Table of band gap and volume per atom for crystals of space group P-43m

Below are the band gap and volume per atom of 15 crystals of space group P-43m, all computed with r2SCAN using VASP 6.6.1.

```
crystal      band gap (eV)  volume per atom (Å³)
Cd4Te3Se               1.0                 33.60
Mg3Cu3Bi4              0.0                 26.43
Si4GeSn3               0.2                 25.65
GaIn3P4                1.2                 24.27
Zn3CdSe4               1.6                 24.18
Ga3InAs4               0.5                 24.13
Al4SbP3                0.9                 22.51
Cu3Sb2P4               0.0                 21.14
Zn4SeS3                2.4                 20.32
Sc3InN4                2.7                 14.80
Sc3GaN4                2.4                 13.77
Sc3AlN4                2.9                 13.45
Li8AlGa3Rh4            0.0                 13.12
Ti5V3Cr16              0.0                 12.80
ZnGa3N4                0.0                 11.55
```

The volume per atom ranges from 11.55 Å³ for ZnGa3N4 to 33.60 Å³ for Cd4Te3Se. In this table, band gap and volume per atom show no clear relation. Down the group, the volume per atom rises step by step: Sc3AlN4 13.45 Å³, Sc3GaN4 13.77 Å³, Sc3InN4 14.80 Å³. Crystals that contain nitrogen (4 in the table) average 13.39 Å³ in volume per atom, the rest 22.56 Å³.